**Calculated change in volume per atom and distance to the site's neighbours of point defects in crystals that contain silicon**

Calculated values of change in volume per atom and distance to the site's neighbours follow for 11 point defects in crystals that contain silicon. Method: PET-OMat-S. Program: UPET.

```
crystal	crystal structure	defect	change in volume (%)	mean distance to neighbours (Å)
SiGe3	C2/m	16.7% Bi	11.860	2.771
BaSi2	Pnma	6.25% F	-0.759	2.602
NiPt3Si4	Pm	25% Sb	9.334	2.777
NaAlSi	P4/nmm	Ga-doped, +0.75% biaxial strain in the (001) plane, cell of 24 atoms	-0.007	2.595
SiC	Imm2	25% N, +2.25% biaxial strain in the (110) plane	-1.910	1.931
NiSi2	fluorite	Hf-doped, cell of 24 atoms	5.451	2.617
Si2GeC	P3m1	25% Ga	3.983	2.097
SiGeS4	I-4	B-doped, cell of 30 atoms	-2.196	1.929
CoSi2	fluorite	Ru-doped, cell of 24 atoms	3.675	2.425
ZrHfTi2Si4	P-1	Ge-doped, cell of 32 atoms	0.451	2.695
Si6GeC5	P31m	5.56% Bi	3.596	2.276
```

The tendency is for the distance to the site's neighbours to be larger in crystals whose change in volume per atom is larger. One exception: Si2GeC with 25% Ga has a larger change in volume per atom than BaSi2 with 6.25% F, 3.983 % against -0.759 %, but a smaller distance to the site's neighbours, 2.097 Å against 2.602 Å. At the top of the range in change in volume per atom stands SiGe3 with 16.7% Bi, with 11.860 %. At the bottom stands B-doped SiGeS4, with -2.196 %.